# Comparing crystals of three elements by elastic constant C44 and longitudinal speed of sound

In this example, MACE 0.3.16 and MACE-MPA-0 were used to calculate the elastic constant C44 and longitudinal speed of sound for 16 crystals of three elements, and the results are collected in the table below.

| crystal | structure | C44 (GPa) | longitudinal speed of sound (km/s) |
|---|---|---|---|
| AlGaO3 | R3m | 112 | 8.235 |
| LaAlO3 | cubic perovskite | 144 | 7.565 |
| NbMoC | P4/nmm | 117 | 7.333 |
| Ta4Al3C6 | P6_3/mmc | 147 | 6.829 |
| Al2Co6C | P4/mmm | 107 | 6.647 |
| AlNiRu | P3m1 | 83 | 6.290 |
| NaTaO2 | P6_3/mmc | 95 | 5.926 |
| CaNi3C | Pm-3m | 28 | 5.738 |
| HfMoC | P3m1 | 22 | 4.966 |
| W2GeC | P6_3/mmc | 87 | 4.824 |
| Sn2SeO3 | R-3m | 40 | 4.676 |
| Zn4BeSe5 | I-4 | 41 | 4.523 |
| Sr3SnO | Pm-3m | 42 | 4.461 |
| ZrHfZn | I4mm | 85 | 4.241 |
| Cd2TeS | R3m | 12 | 3.381 |
| Rb2SeBr6 | Fm-3m | 6 | 2.147 |

A quick scan shows that the longitudinal speed of sound ranges from 2.147 km/s for Rb2SeBr6 up to 8.235 km/s for AlGaO3. One trend stands out: when the longitudinal speed of sound is higher, the elastic constant C44 is in most cases higher too. Looking closely, CaNi3C and ZrHfZn do not fit the pattern. The longitudinal speed of sound is 5.738 km/s for CaNi3C and 4.241 km/s for ZrHfZn, while the elastic constant C44 is 28 GPa for CaNi3C and 85 GPa for ZrHfZn, so the elastic constant C44 of CaNi3C is lower.